## Table of electron affinity, ionisation energy and minimum direct gap for sheets that contain sulfur

Below are 12 sheets that contain sulfur with their electron affinity, ionisation energy and minimum direct gap. The values come from calculations with PBEsol, run in Quantum ESPRESSO. All structures had been relaxed with PBE first. That is a different method from the one used here.

\begin{tabular}{lrrr}
\hline
crystal & electron affinity (eV) & ionisation energy (eV) & minimum direct gap (eV) \\
\hline
Ge2SeS & 3.489 & 4.734 & 1.413 \\
WMoS4 & 4.166 & 5.878 & 1.712 \\
ReMoS4 & 4.406 & 4.734 & 0.630 \\
NbReWS6 & 4.481 & 5.786 & 1.375 \\
NbReS4 & 4.550 & 5.766 & 1.523 \\
CuInS2 & 4.627 & 5.697 & 1.071 \\
PtSnS4 & 4.941 & 6.133 & 1.688 \\
S3Br & 5.080 & 5.274 & 0.194 \\
ZrPtS4 & 5.305 & 6.086 & 1.013 \\
GeSn2S6 & 5.487 & 6.689 & 1.436 \\
HfSnS4 & 6.332 & 6.615 & 0.895 \\
ZrSnS4 & 6.363 & 6.596 & 0.775 \\
\hline
\end{tabular}

Crystals with a larger electron affinity mostly have a higher ionisation energy. The tendency does not hold for S3Br and WMoS4. The electron affinity of S3Br is larger (5.080 eV, against 4.166 eV for WMoS4). Its ionisation energy is lower (5.274 eV, against 5.878 eV). The electron affinity of ReMoS4 is 4.406 eV, that of NbReWS6 is 4.481 eV. These are almost equal. The ionisation energy, however, is 4.734 eV for ReMoS4 and 5.786 eV for NbReWS6.